**Crystals that contain magnesium: volume per atom and density**

What follows are the calculated volume per atom and density of 9 crystals that contain magnesium. The method was PBE, and the program was VASP. The mean atomic mass is not a computed result. It follows directly from each formula.

<table>
<tr><th>crystal</th><th>structure</th><th>mean atomic mass (u)</th><th>volume per atom (Å³)</th><th>density (g/cm³)</th></tr>
<tr><td>Mg3ZnS4</td><td>P-4m2</td><td>33</td><td>22.33</td><td>2.5</td></tr>
<tr><td>Mg3PN</td><td>Pm-3m</td><td>24</td><td>14.59</td><td>2.7</td></tr>
<tr><td>Mg3O2</td><td>R-3c</td><td>21</td><td>12.45</td><td>2.8</td></tr>
<tr><td>Mg2NCl</td><td>R-3m</td><td>25</td><td>14.27</td><td>2.9</td></tr>
<tr><td>MgZn2S3</td><td>P31m</td><td>42</td><td>21.17</td><td>3.3</td></tr>
<tr><td>Eu2MgSb2</td><td>P4/mmm</td><td>114</td><td>53.82</td><td>3.5</td></tr>
<tr><td>MgTiF4</td><td>P4/mmm</td><td>25</td><td>10.74</td><td>3.8</td></tr>
<tr><td>Mg4Ge3N</td><td>P-6m2</td><td>41</td><td>17.19</td><td>4.0</td></tr>
<tr><td>MgZn3Te4</td><td>P-4m2</td><td>91</td><td>30.74</td><td>4.9</td></tr>
</table>

There is a clear tendency here. The mean atomic mass is usually higher when the volume per atom is larger. Mg3PN and MgTiF4 break the pattern. The volume per atom of Mg3PN, 14.59 Å³, is larger than the 10.74 Å³ of MgTiF4. Even so, its mean atomic mass is lower: 24 u against 25 u.